### Densities of states near the Fermi level for a set of crystals that contain tungsten

optB88-vdW calculations in CP2K give the densities of states near the Fermi level of the 6 crystals that contain tungsten listed here. All structures had first been relaxed, using rev-vdW-DF2. The formula alone fixes the mean atomic mass, so it is not a result of the calculations.

| crystal | structure | DOS within 0.2 eV of the Fermi level (states/eV per atom) | mean atomic mass (u) |
|---|---|---|---|
| ZrWSeS3 | P3m1 | 0.288 | 75 |
| TaWS4 | P-6m2 | 0.398 | 82 |
| WSe3 | ReO3 type | 0.708 | 105 |
| TaWSe4 | P-6m2 | 0.431 | 113 |
| TaWTe4 | P-6m2 | 0.510 | 146 |
| ReWTe4 | P-6m2 | 0.596 | 147 |

The highest density of states near the Fermi level in the table belongs to WSe3, 0.708 states/eV per atom, the lowest to ZrWSeS3, 0.288 states/eV per atom. In most cases, the crystals with the higher mean atomic mass also have the higher density of states near the Fermi level. TaWTe4 and WSe3 run against this: TaWTe4 has the higher mean atomic mass (146 u against 105 u), yet its density of states near the Fermi level is lower (0.510 states/eV per atom against 0.708 states/eV per atom). The series TaWS4 0.398 states/eV per atom, TaWSe4 0.431 states/eV per atom, TaWTe4 0.510 states/eV per atom replaces one element by the next in its group, and each step raises the density of states near the Fermi level.